### On the maximum zone-centre phonon frequency without LO shift and mean nearest-neighbour distance of crystals that contain sulfur

The following table contains the maximum zone-centre phonon frequency without LO shift and mean nearest-neighbour distance of 15 crystals that contain sulfur. These values were obtained by calculation with SevenNet-l3i5, run in SevenNet.

| crystal | max. phonon at Γ, no LO shift (cm⁻¹) | mean nearest-neighbour distance (Å) |
|---|---|---|
| HgPbSeS (R3m) | 188.97 | 2.904 |
| HgPbS2 (R-3m) | 238.59 | 2.864 |
| Ba2Zr2Se5S (Amm2) | 331.93 | 2.827 |
| InAgTeS (R3m) | 193.85 | 2.811 |
| AlTlSeS (R3m) | 320.85 | 2.680 |
| BaSrV2S6 (P-6m2) | 344.89 | 2.570 |
| Zr3HfS8 (I-42m) | 360.29 | 2.569 |
| Hf3NbS8 (P-4m2) | 376.09 | 2.525 |
| La2ZrS2N2 (P-6m2) | 519.12 | 2.522 |
| Li2TaNbS6 (R-3) | 429.19 | 2.463 |
| Zn3CdSe3S (R3m) | 261.77 | 2.452 |
| CuSbS2 (R3m) | 276.75 | 2.381 |
| Mg3Al2S6 (R3) | 418.08 | 2.312 |
| YNbS2O2 (P-4m2) | 390.16 | 2.312 |
| Zr2Si2SO7 (Cm) | 964.33 | 1.757 |

No crystal in the table exceeded HgPbSeS in mean nearest-neighbour distance (2.904 Å), and none fell below Zr2Si2SO7 (1.757 Å). The mean nearest-neighbour distance and the maximum zone-centre phonon frequency without LO shift generally moved in opposite directions: a larger mean nearest-neighbour distance mostly went with a lower maximum zone-centre phonon frequency without LO shift. This tendency did not hold for BaSrV2S6 and Zn3CdSe3S. Although BaSrV2S6 had the larger mean nearest-neighbour distance (2.570 Å against 2.452 Å), its maximum zone-centre phonon frequency without LO shift of 344.89 cm⁻¹ was higher than the 261.77 cm⁻¹ of Zn3CdSe3S. The tendency was likewise broken by Zr3HfS8 relative to CuSbS2. With 2.569 Å, the mean nearest-neighbour distance of Zr3HfS8 was larger than the 2.381 Å of CuSbS2, whereas the maximum zone-centre phonon frequency without LO shift of Zr3HfS8 was higher, at 360.29 cm⁻¹ compared with 276.75 cm⁻¹.

Not all of these crystals were necessarily accessible in practice. The calculations did not address this, and some structures were purely hypothetical.